### Computed maximum atomic spin moment and maximum gap near the Fermi level across point defects in crystals that contain hafnium

For each of 14 point defects in crystals that contain hafnium, the maximum atomic spin moment and maximum gap near the Fermi level were calculated with SCAN, using VASP 6.6.1, and are entered in the table. Before these runs the structures were relaxed with a different method, r2SCAN.

```
crystal,crystal structure,defect,max. spin moment of an atom (μB),max. gap near the Fermi level (eV)
HfSiC2,R3m,"Ta-doped, cell of 28 atoms",0.11,1.4
Zr2HfTiO8,Cmmm,"N-doped, cell of 24 atoms",0.54,1.3
ZrHfTi2O8,Pm,"P-doped, cell of 24 atoms",0.36,1.3
Ba2HfTiO6,P4mm,"H interstitial, cell of 31 atoms",0.53,2.6
HfSiO4,I4_1/amd,"Br-doped, cell of 36 atoms",0.24,2.6
HfSn3O8,Pmmm,"Sn vacancy (site 3 of 3), cell of 23 atoms",0.53,1.8
Zr3HfO8,Pmm2,"Y-doped, cell of 24 atoms",0.13,4.5
HfTi2VO8,Pm,"O vacancy (site 8 of 8), cell of 23 atoms",0.97,2.2
HfSnO4,P-4m2,"V-doped, cell of 24 atoms",0.97,1.2
ZrHf3O8,P-42m,"Hf vacancy (site 2 of 2), cell of 23 atoms",0.68,2.6
HfS2,I-42d,10% Al,0.12,2.4
ZrHfO4,I4_1/a,"Y-doped, cell of 24 atoms",0.12,4.7
Hf3N4,I-43d,"N interstitial, cell of 29 atoms",0.25,1.2
HfO2,Pca2_1,"Hf vacancy, cell of 23 atoms",0.77,3.5
```

Between the maximum atomic spin moment and the maximum gap near the Fermi level there is no clear connection in this set.